Below are 10 crystals of space group P4/mmm with their mean nearest-neighbour distance, minimum direct gap and effective electron mass, as calculated in VASP 6.6.1 with AM05. The mean atomic mass column is taken from the formula rather than from the calculations.

```
crystal    mean nearest-neighbour distance (Å)  minimum direct gap (eV)  electron mass (mₑ)  mean atomic mass (u)
KBaI2Br                                   3.50                    3.592               0.442                 102.0
Ca2ZrSnO6                                 2.19                    3.114               0.328                  38.6
LiZr2SbO6                                 2.20                    2.060               0.450                  40.7
SrMgS2                                    2.84                    1.617               0.195                  44.0
InPb2SbO6                                 2.16                    1.415               0.307                  74.7
Sr2ZrPbO6                                 2.25                    1.243               0.227                  57.0
AlPb2SbO6                                 2.09                    1.058               0.335                  65.9
Sr2TiPbO6                                 2.15                    0.937               0.197                  52.6
SrMgSe2                                   2.96                    0.907               0.120                  67.5
HfSnSO2                                   2.30                    0.664               0.124                  72.3
```

In terms of effective electron mass, SrMgSe2 sits at the low end with 0.120 mₑ and LiZr2SbO6 at the high end with 0.450 mₑ. There is a rough trend that the effective electron mass is larger where the minimum direct gap is larger. SrMgS2 and AlPb2SbO6 go the other way. Although the minimum direct gap of SrMgS2 (1.617 eV) is larger than that of AlPb2SbO6 (1.058 eV), the effective electron mass of SrMgS2 (0.195 mₑ) is smaller than that of AlPb2SbO6 (0.335 mₑ). Looking at the 4 crystals that contain strontium, their effective electron mass averages 0.185 mₑ. The other crystals average 0.331 mₑ.